The table lists the change in volume per atom, maximum gap near the Fermi level and distance to the site's neighbours of 9 tin-doped crystals, as calculated with GFN1-xTB in tblite.

| crystal | crystal structure | defect | change in volume (%) | max. gap near the Fermi level (eV) | mean distance to neighbours (Å) |
|---|---|---|---|---|---|
| C | Ia-3 | Sn-doped, cell of 32 atoms | 7.408 | 2.1 | 1.938 |
| BN | zinc blende | Sn-doped, cell of 54 atoms | 5.646 | 3.7 | 2.007 |
| Si5GeN8 | R-3m | Sn-doped, cell of 28 atoms | 1.557 | 1.9 | 2.097 |
| B3AsP2 | Imm2 | Sn-doped, cell of 30 atoms | 1.304 | 1.5 | 2.180 |
| BAs | zinc blende | Sn-doped, cell of 32 atoms | 1.041 | 1.1 | 2.194 |
| BP | Imm2 | Sn-doped, −1.2% biaxial strain in the (110) plane, cell of 32 atoms | 1.032 | 1.3 | 2.149 |
| SiGe | zinc blende | Sn-doped, cell of 32 atoms | 0.858 | 0.2 | 2.626 |
| GeC7 | P-43m | Sn-doped, cell of 64 atoms | 0.596 | 4.3 | 1.916 |
| Si3Ge4 | R3m | Sn-doped, cell of 42 atoms | 0.541 | 0.3 | 2.645 |

- The maximum gap near the Fermi level ranges from 0.2 eV for Sn-doped SiGe to 4.3 eV for Sn-doped GeC7.
- The maximum gap near the Fermi level is mostly smaller where the distance to the site's neighbours is larger.
- An exception is formed by Sn-doped BN and Sn-doped C: the distance to the site's neighbours of Sn-doped BN (2.007 Å) is larger than that of Sn-doped C (1.938 Å), yet its maximum gap near the Fermi level (3.7 eV) is larger than that of Sn-doped C (2.1 eV).